The table below gives the density, mean nearest-neighbour distance and net spin moment per atom for 11 crystals that contain platinum. All numbers come from PBEsol calculations run in VASP.

```
crystal	structure	density (g/cm³)	mean nearest-neighbour distance (Å)	net moment per atom (μB)
NiPt6Si	P4/mmm	18.4	2.707	0.000
FeNiPt2	Cmmm	16.0	2.619	0.000
CoCu2Pt3	P3m1	16.0	2.576	0.377
FeCoPt2	Pmm2	15.9	2.594	1.325
CoNiPt	P4/nmm	14.3	2.491	0.886
MnAgPtPb	P-43m	13.0	2.784	1.083
CoNi2Cu2Pt	P3m1	11.8	2.471	0.460
Ni6PdPt	P4/mmm	11.7	2.540	0.600
Co3Ni3CuPt	P-4m2	11.4	2.473	0.895
MnFe4Ni8PdPt2	Fmm2	11.0	2.487	1.333
Eu3In4Pt4	I-43m	10.6	2.748	1.891
```

When the net spin moment per atom is larger, the density is usually lower. Comparing FeCoPt2 and Ni6PdPt shows an exception. The net spin moment per atom is larger for FeCoPt2 (1.325 μB) than for Ni6PdPt (0.600 μB). The density, however, is higher for FeCoPt2 (15.9 g/cm³) than for Ni6PdPt (11.7 g/cm³). I split the table into two groups. The 7 crystals that contain nickel have a mean net spin moment per atom of 0.596 μB. For the rest, the mean is 1.169 μB. FeCoPt2 has a net spin moment per atom of 1.325 μB, and MnFe4Ni8PdPt2 has 1.333 μB. These are nearly the same. Their values of density, 15.9 g/cm³ and 11.0 g/cm³, are clearly different.